### Band gaps of crystals of two elements

This table holds calculated band gaps for 13 crystals of two elements. The method was RPBE, and the program was the unnamed code. Unlike the other columns, mean atomic mass is taken from the formula, not calculated.

```
crystal               mean atomic mass (u)  band gap (eV)
BeO (wurtzite)                        12.5            7.7
ZrO2 (P4_2/nmc)                       41.1            4.0
ZrO2 (fluorite)                       41.1            3.4
SiS2 (Ibam)                           30.7            3.3
Rb2S (antifluorite)                   67.7            2.4
CdS (wurtzite)                        72.2            1.2
Sb2Te3 (tetradymite)                 125.3            0.6
Cu3N (ReO3 type)                      51.2            0.3
TaS2 (CdI2 type)                      81.7            0.0
SnTe (CsCl type)                     123.2            0.0
LaN (rock salt)                       76.5            0.0
ZrC (rock salt)                       51.6            0.0
AlFe (CsCl type)                      41.4            0.0
```

The 3 crystals that contain oxygen have a mean band gap of 5.0 eV, the others one of 0.8 eV. Band gap and mean atomic mass tend to move in opposite directions in this table. An exception is CdS. Its band gap, 1.2 eV, is larger than that of AlFe, 0.0 eV, but its mean atomic mass, 72.2 u, is higher than the 41.4 u of AlFe.

Calculated band gaps at the RPBE level are usually smaller than measurements.